Band gap, density and lattice parameter a computed for crystals with the wurtzite structure

We calculated the band gap, density and lattice parameter a of 9 crystals with the wurtzite structure with optB86b-vdW, using VASP 6.6.1, and the results are collected in the following table. Unlike the other columns, the mean atomic mass is determined by the formula alone and is not a result of the calculations.

```json
[
  {"crystal": "ZnO", "band gap (eV)": 0.8, "density (g/cm³)": 5.59, "a (Å)": 3.26, "mean atomic mass (u)": 40.7},
  {"crystal": "ZnTe", "band gap (eV)": 1.1, "density (g/cm³)": 5.57, "a (Å)": 4.32, "mean atomic mass (u)": 96.5},
  {"crystal": "MgO", "band gap (eV)": 3.5, "density (g/cm³)": 2.80, "a (Å)": 3.30, "mean atomic mass (u)": 20.2},
  {"crystal": "GaAs", "band gap (eV)": 0.2, "density (g/cm³)": 5.17, "a (Å)": 4.02, "mean atomic mass (u)": 72.3},
  {"crystal": "InAs", "band gap (eV)": 0.0, "density (g/cm³)": 5.44, "a (Å)": 4.33, "mean atomic mass (u)": 94.9},
  {"crystal": "LiCl", "band gap (eV)": 6.0, "density (g/cm³)": 1.73, "a (Å)": 3.89, "mean atomic mass (u)": 21.2},
  {"crystal": "NbN", "band gap (eV)": 0.0, "density (g/cm³)": 6.68, "a (Å)": 3.18, "mean atomic mass (u)": 53.5},
  {"crystal": "CdSe", "band gap (eV)": 0.5, "density (g/cm³)": 5.48, "a (Å)": 4.34, "mean atomic mass (u)": 95.7},
  {"crystal": "SnC", "band gap (eV)": 0.8, "density (g/cm³)": 6.70, "a (Å)": 3.57, "mean atomic mass (u)": 65.4}
]
```

The lattice parameter a tends to be larger where the mean atomic mass is higher, although the trend is not strict. One departure from the trend involves NbN and MgO: NbN has the higher mean atomic mass of the two (53.5 u versus 20.2 u) but the smaller lattice parameter a (3.18 Å versus 3.30 Å).